### Table of shear modulus, Poisson's ratio and phonon-limited resistivity at 300 K for crystals with the antifluorite structure

The table below lists the shear modulus, Poisson's ratio and phonon-limited resistivity at 300 K of 7 crystals with the antifluorite structure. All values were calculated with PBEsol in the unnamed code.

```
crystal	shear modulus (GPa)	Poisson's ratio	resistivity from phonons at 300 K (μΩ cm)
Ir2Sb	69	0.36	5
Al2Au	41	0.34	6
In2Au	22	0.36	8
In2Rh	32	0.37	8
In2Pd	27	0.36	6
Ga2Pt	23	0.42	11
Ga2Au	19	0.40	10
```

Crystals with a higher Poisson's ratio tend to have a higher phonon-limited resistivity at 300 K as well. Ir2Sb and Al2Au form an exception. The Poisson's ratio of Ir2Sb (0.36) is higher than that of Al2Au (0.34). Even so, the phonon-limited resistivity at 300 K of Ir2Sb (5 μΩ cm) is lower than that of Al2Au (6 μΩ cm).